The table below lists the effective electron mass, effective hole mass and band gap of 8 crystals of four elements, calculated with LDA in SIESTA 5.4.2. The calculations were performed on structures that had been relaxed with r2SCAN beforehand. The mean atomic mass given in the table is not a calculated quantity. It follows directly from the chemical formula. Calculations of this type leave open whether all of these crystals can be made. Several of them exist only on paper.

```
crystal            electron mass (mₑ)  hole mass (mₑ)  mean atomic mass (u)  band gap (eV)
NaIn2AgSe4 (Pc)                  0.08             0.2                    85            0.4
ZnIn4CdSe8 (C2)                  0.10             0.2                    91            0.9
Y2ScInN4 (Cmme)                  0.28             0.3                    49            0.7
Al2B3P2N3 (Cm)                   0.43             0.4                    19            0.8
ScAlInN3 (P3m1)                  0.26             0.5                    38            1.1
HfSi3PbO9 (P-6c2)                1.66             1.1                    44            3.6
AlFe2BiO6 (R3)                   1.62             1.7                    44            0.4
Sc2AlInO6 (Cm)                   0.48             2.9                    33            3.4
```

On the whole, a larger effective hole mass is accompanied by a larger effective electron mass. One departure from the trend concerns Sc2AlInO6 and HfSi3PbO9. With 2.9 mₑ against 1.1 mₑ, Sc2AlInO6 has the larger effective hole mass, but its effective electron mass (0.48 mₑ) is smaller than that of HfSi3PbO9 (1.66 mₑ). With an effective electron mass of 1.66 mₑ, HfSi3PbO9 stands at the top of the set. NaIn2AgSe4 stands at the bottom, with 0.08 mₑ.